Here we consider 18 crystals that contain potassium and report their band gap on the k-point mesh and maximum atomic spin moment, which were calculated at the r2SCAN level with VASP. Before these calculations, the crystal structures had been relaxed with PBE+U. A gap below 0.1 eV counts as zero. The mean atomic mass simply reflects the formula of each crystal and is not a calculated result.

```
crystal	structure	mean atomic mass (u)	gap on the k-point mesh (eV)	max. spin moment of an atom (μB)
KHfMnF7	Cmcm	40.55	4.3	4.65
K3Mn2ZnF9	P4/mmm	30.90	1.8	4.62
KMnCrF6	Imma	28.89	0.9	4.60
K2MnNiF6	R3m	30.58	2.4	4.58
K2NaMn2O4	Fddd	30.56	0.0	4.10
K2Fe3SnF12	C2/m	32.91	0.0	3.71
K3MgCo2F9	P4/mmm	28.70	0.8	2.77
K2Ta4V2O13	C2/m	52.95	0.4	2.50
K2CrSiO5	Pmmn	26.47	0.6	2.02
K2CrAs2O8	Pba2	31.39	0.6	2.00
K2V2In2O7	P1	40.13	0.0	1.85
RbK5Cr2O7	Pc	33.13	1.7	1.79
RbK2V3O8	P-3m1	31.75	0.9	1.73
KNi2O3	C2/m	34.08	0.0	1.23
K2V3O8	P4bm	27.62	1.2	0.95
K3VO3F2	Fmm2	28.25	3.8	0.00
K2NbVO6	P4/mmm	31.80	0.2	0.00
KV2AgO6	C2/c	34.48	2.0	0.00
```

The mean band gap on the k-point mesh is 2.0 eV among the 7 crystals that contain fluorine and 0.7 eV among the remaining ones. Within this table, the band gap on the k-point mesh and the mean atomic mass show no clear relation to each other. These results do not establish that each crystal can actually be made. Some of the structures considered exist only on paper.